### Calculated band gap and formation energy of crystals that contain selenium

Calculations with r2SCAN, run in GPAW, supply the band gap and formation energy of the 10 crystals that contain selenium in the table. We derive the mean atomic mass from the formula rather than from the calculations.

```
crystal             band gap (eV)  mean atomic mass (u)  formation energy (eV/atom)
Na2Se3 (Cmc2_1)             0.825                    57                      -0.779
K6TaNbSe8 (R3)              2.172                    71                      -1.333
ZnCd2SeS2 (Imm2)            1.556                    72                      -0.842
Ag3PSe4 (Pmn2_1)            0.817                    84                      -0.153
GeSn3Se4 (P4/mmm)           0.000                    93                      -0.320
Ge3SnTe2Se2 (Pmmm)          0.000                    94                      -0.096
Cs2SnSe3 (C2/m)             2.247                   104                      -1.115
Cd3TeSe2 (P-3m1)            0.000                   104                      -0.546
PdTeSe (P2_13)              0.000                   104                      -0.300
ZnPb3SeS3 (Pm)              1.175                   108                      -0.590
```

The band gap hardly separates Na2Se3 from Ag3PSe4, at 0.825 eV and 0.817 eV, while the formation energy does, at -0.779 eV/atom and -0.153 eV/atom. The band gap and the formation energy mostly move in opposite directions in this table.

One exception involves Ag3PSe4 and Cd3TeSe2. Although Ag3PSe4 has the larger band gap, with 0.817 eV against 0.000 eV, its formation energy of -0.153 eV/atom is higher than that of Cd3TeSe2, -0.546 eV/atom. Averaged over the 3 crystals that contain tellurium, the band gap comes to 0.000 eV, compared with 1.256 eV for the rest.